### Calculated formation energy and mean nearest-neighbour distance of crystals of space group C2/m

Below you will find 12 crystals of space group C2/m, each with its formation energy and mean nearest-neighbour distance. These numbers were calculated, not measured: the method is PET-MAD-S 1.6, and the program is UPET 0.3.1.

| crystal | formation energy (eV/atom) | mean nearest-neighbour distance (Å) |
|---|---|---|
| GaAlN2 | -0.831 | 2.049 |
| ZrTi3N4 | -1.948 | 2.118 |
| Y2ScAl3N6 | -1.592 | 2.134 |
| TaNb2N3 | -1.138 | 2.183 |
| Ta6AlSiB4 | -0.552 | 2.319 |
| ZrHf5C6 | -1.110 | 2.321 |
| Li3Os4Si3 | -0.121 | 2.418 |
| RbAu3S2 | -0.412 | 2.485 |
| Al3Cu2 | -0.129 | 2.573 |
| Ta2Cl | -0.217 | 2.617 |
| ZrWSi4 | -0.320 | 2.628 |
| Y2Al3As2 | -0.753 | 2.733 |

The mean nearest-neighbour distance runs from 2.049 Å for GaAlN2 up to 2.733 Å for Y2Al3As2. There is a tendency here: a larger mean nearest-neighbour distance usually goes along with a higher formation energy. Y2Al3As2 and Li3Os4Si3 go against this. With 2.733 Å, Y2Al3As2 has the larger mean nearest-neighbour distance (for Li3Os4Si3 it is 2.418 Å), but the formation energy of Y2Al3As2, -0.753 eV/atom, is lower than that of Li3Os4Si3, -0.121 eV/atom.